**Electron affinity and net spin moment per atom of single layers**

For 6 single layers I computed the electron affinity and net spin moment per atom with HSE06. The calculations were carried out in VASP 6.6.1, and the table summarizes the results. All calculations start from structures that I relaxed previously with PBEsol.

```
crystal,electron affinity (eV),net moment per atom (μB)
CuF2,5.0,0.333
VBr3,4.9,0.500
NiI2,3.9,0.667
NiBr2,3.9,0.667
NiCl2,3.8,0.667
CoF2,3.4,1.000
```

The electron affinity and the net spin moment per atom broadly run against each other in this table. A larger electron affinity usually comes with a smaller net spin moment per atom. The calculated net spin moment per atom is smallest for CuF2, with 0.333 μB, and largest for CoF2, with 1.000 μB.